Crystals of space group R-3c that contain oxygen compared by heat capacity at 300 K, elastic constant C13 and lattice parameter a

This table covers 11 crystals of space group R-3c that contain oxygen. For each, it gives the heat capacity at 300 K, elastic constant C13 and lattice parameter a, calculated with PBEsol in VASP 6.6.1.

| crystal | isobaric heat capacity at 300 K (J/(K·mol of atoms)) | C13 (GPa) | a (Å) |
|---|---|---|---|
| In2O3 | 20.25 | 114 | 5.5181 |
| Ti2O3 | 19.71 | 175 | 5.0441 |
| Rh2O3 | 18.02 | 206 | 5.1091 |
| NaNO3 | 17.41 | 19 | 5.1139 |
| LiNO3 | 16.89 | 17 | 4.6885 |
| LuBO3 | 16.50 | 111 | 4.9207 |
| CdCO3 | 16.37 | 79 | 4.9602 |
| InBO3 | 16.21 | 114 | 4.8562 |
| Al2O3 | 16.15 | 119 | 4.7747 |
| GaBO3 | 15.56 | 109 | 4.5900 |
| AlBO3 | 14.27 | 94 | 4.4775 |

The heat capacity at 300 K ranges from 14.27 J/(K·mol of atoms) for AlBO3 to 20.25 J/(K·mol of atoms) for In2O3. The heat capacity at 300 K largely follows the lattice parameter a. Crystals with a larger lattice parameter a mostly show a higher heat capacity at 300 K. NaNO3 and Ti2O3 go against this trend. The lattice parameter a of NaNO3 is larger (5.1139 Å against 5.0441 Å). Yet its heat capacity at 300 K is lower: 17.41 J/(K·mol of atoms) against 19.71 J/(K·mol of atoms). Consider AlBO3 14.27 J/(K·mol of atoms), GaBO3 15.56 J/(K·mol of atoms), InBO3 16.21 J/(K·mol of atoms). Here one element is replaced by the next one down its group. Each step raises the heat capacity at 300 K.